Crystals that contain sulfur: minimum direct gap and effective electron mass

Here we look at 16 crystals that contain sulfur. The table shows their minimum direct gap and effective electron mass. We calculated these values with LDA, using GPAW. All structures had been relaxed in advance. That relaxation used r2SCAN, a different method.

<table>
<tr><th>crystal</th><th>minimum direct gap (eV)</th><th>electron mass (mₑ)</th></tr>
<tr><td>Zn3HgSe2S2 (Cm)</td><td>0.5</td><td>0.07</td></tr>
<tr><td>ZnCuAgSiS4 (I-4)</td><td>1.0</td><td>0.18</td></tr>
<tr><td>BeAg2GeS4 (I-4)</td><td>1.3</td><td>0.18</td></tr>
<tr><td>Mg2InAgS4 (I-42m)</td><td>1.5</td><td>0.18</td></tr>
<tr><td>In2TeS2 (I4_1md)</td><td>1.4</td><td>0.21</td></tr>
<tr><td>Be3Cd3SeS5 (P3m1)</td><td>1.4</td><td>0.21</td></tr>
<tr><td>MgAlInTe2S2 (C2)</td><td>1.3</td><td>0.22</td></tr>
<tr><td>CdPbSeS (Pmm2)</td><td>1.2</td><td>0.31</td></tr>
<tr><td>HgSO4 (F-43m)</td><td>2.0</td><td>0.47</td></tr>
<tr><td>LiInS2 (I4_1/amd)</td><td>1.5</td><td>0.49</td></tr>
<tr><td>ZnSO4 (F-43m)</td><td>4.5</td><td>0.52</td></tr>
<tr><td>CsLaS2 (R-3m)</td><td>2.5</td><td>0.57</td></tr>
<tr><td>Ca3SeS2 (P-6m2)</td><td>2.5</td><td>0.59</td></tr>
<tr><td>GeSeS (I2_12_12_1)</td><td>1.8</td><td>0.66</td></tr>
<tr><td>BeSO4 (F-43m)</td><td>6.0</td><td>0.71</td></tr>
<tr><td>Li2GeS3 (Cmc2_1)</td><td>2.5</td><td>0.93</td></tr>
</table>

A pattern appears when we sort by effective electron mass. As the effective electron mass becomes larger, the minimum direct gap mostly becomes larger. Some crystals may break the pattern. Here is one exception. The effective electron mass of CdPbSeS is 0.31 mₑ, and that of Mg2InAgS4 is 0.18 mₑ. So CdPbSeS has the larger effective electron mass. But the minimum direct gap of CdPbSeS is smaller: 1.2 eV, compared with 1.5 eV for Mg2InAgS4. GeSeS and ZnSO4 give a further exception. Look first at the effective electron mass. GeSeS has 0.66 mₑ, and ZnSO4 has 0.52 mₑ. Now look at the minimum direct gap. GeSeS has 1.8 eV, and ZnSO4 has 4.5 eV. So the minimum direct gap of GeSeS is smaller, even though its effective electron mass is larger. Take the 3 crystals that contain silver. Their effective electron mass averages 0.18 mₑ. The other crystals average 0.46 mₑ.